### Computed c-axis product of resistivity and mean free path, Fermi velocity, c-axis Drude plasma energy and mean nearest-neighbour distance for crystals that contain rhodium

The table that follows gathers 6 crystals that contain rhodium together with their c-axis product of resistivity and mean free path, Fermi velocity, c-axis Drude plasma energy and mean nearest-neighbour distance. The values are not measured but calculated, with PBEsol as implemented in GPAW 26.7.0.

\begin{tabular}{lrrrrr}
\hline
crystal & structure & c-axis product of resistivity and mean free path (×10⁻¹⁶ Ω m²) & mean Fermi velocity (×10⁵ m/s) & c-axis Drude plasma energy (eV) & mean nearest-neighbour distance (Å) \\
\hline
Ga2PtRh & P4/mmm & 21.4 & 5.5 & 4.15 & 2.633 \\
AgRhIr2 & P3m1 & 8.1 & 4.6 & 5.68 & 2.679 \\
RhRu & P3m1 & 7.5 & 4.7 & 6.28 & 2.633 \\
Al2CuRh & P3m1 & 9.2 & 5.6 & 6.34 & 2.511 \\
PtRhIr2 & P4mm & 6.7 & 4.9 & 6.76 & 2.682 \\
RhRu2 & CdI2 type & 7.0 & 5.5 & 6.94 & 2.628 \\
\hline
\end{tabular}

The largest mean nearest-neighbour distance in the table belongs to PtRhIr2 and the smallest to Al2CuRh. On the whole, crystals with a larger mean nearest-neighbour distance have a lower Fermi velocity, although there are exceptions. Consider PtRhIr2 and AgRhIr2. The mean nearest-neighbour distance is 2.682 Å for PtRhIr2 and 2.679 Å for AgRhIr2, so PtRhIr2 has the larger mean nearest-neighbour distance. Its Fermi velocity, however, is higher: 4.9 ×10⁵ m/s, as against 4.6 ×10⁵ m/s.